**Defect formation energy, maximum shift of a host atom and outward shift of the neighbours of point defects in crystals that contain tungsten**

Using VASP 6.6.1 with PBEsol, we calculated the defect formation energy, maximum shift of a host atom and outward shift of the neighbours for 6 point defects in crystals that contain tungsten. The table shows what came out.

```
crystal,crystal structure,defect,defect formation energy (eV),max. shift of a host atom (Å),mean outward shift of neighbours (Å)
W2MoSi6,C222,"Si vacancy (next to 1 Mo, 5 Si and 4 W), cell of 35 atoms",1.369,0.2,-0.06
Ta2Al12WMo,Pmmm,"Al vacancy (site 2 of 6), cell of 31 atoms",1.155,0.1,-0.04
W3MoO12,P4,"Mo-on-W antisite (site 3 of 3), cell of 32 atoms",0.793,0.0,-0.01
WMoO6,P4cc,"W vacancy, cell of 31 atoms",18.525,0.2,0.00
WMoSi4,C2/m,"Mo-on-W antisite, cell of 36 atoms",-0.472,0.0,0.00
TiPd2WSi4,P4/mmm,"Pd-on-W antisite, cell of 32 atoms",-0.285,0.1,0.00
```

The maximum shift of a host atom and the defect formation energy mostly rise together here. The Pd-on-W antisite in TiPd2WSi4 and the Mo-on-W antisite in W3MoO12 go against this. Although the Pd-on-W antisite in TiPd2WSi4 has the larger maximum shift of a host atom of the two, 0.1 Å against 0.0 Å, its defect formation energy is lower, -0.285 eV against 0.793 eV. The mean defect formation energy is 0.204 eV for the 3 crystals that contain silicon and 6.824 eV for those that do not. The highest defect formation energy belongs to the W vacancy in WMoO6 (18.525 eV). The lowest defect formation energy belongs to the Mo-on-W antisite in WMoSi4 (-0.472 eV).